### Computed minimum direct gaps for crystals of three elements

The following table holds minimum direct gaps of 10 crystals of three elements, as computed with WC in Elk. The structures come from an earlier relaxation with r2SCAN, a different method from the one used here. We take the mean atomic mass from the formula, not from the calculations.

```
crystal           structure  mean atomic mass (u)  minimum direct gap (eV)
ZrAl2Ru               F-43m                  61.6                      0.3
TiAl2Ru               F-43m                  50.7                      0.5
Al2Ga3As5             I-4m2                  63.8                      0.9
Ti2N2O               I4/mmm                  27.9                      1.0
NaLi2Sb             Heusler                  39.7                      1.7
LaTlSe2                R-3m                 125.3                      2.0
SrTiO3     cubic perovskite                  36.7                      2.2
PbZrO3                 P4mm                  69.3                      2.6
BiOF                 P4/nmm                  81.3                      3.1
NaMgF3     cubic perovskite                  20.9                      6.6
```

Among these crystals, NaMgF3 shows the largest minimum direct gap (6.6 eV), while ZrAl2Ru shows the smallest (0.3 eV). In this table the mean atomic mass and the minimum direct gap show no clear relation. Among these crystals, 3 contain aluminium. Their minimum direct gap averages 0.6 eV, while the rest average 2.7 eV.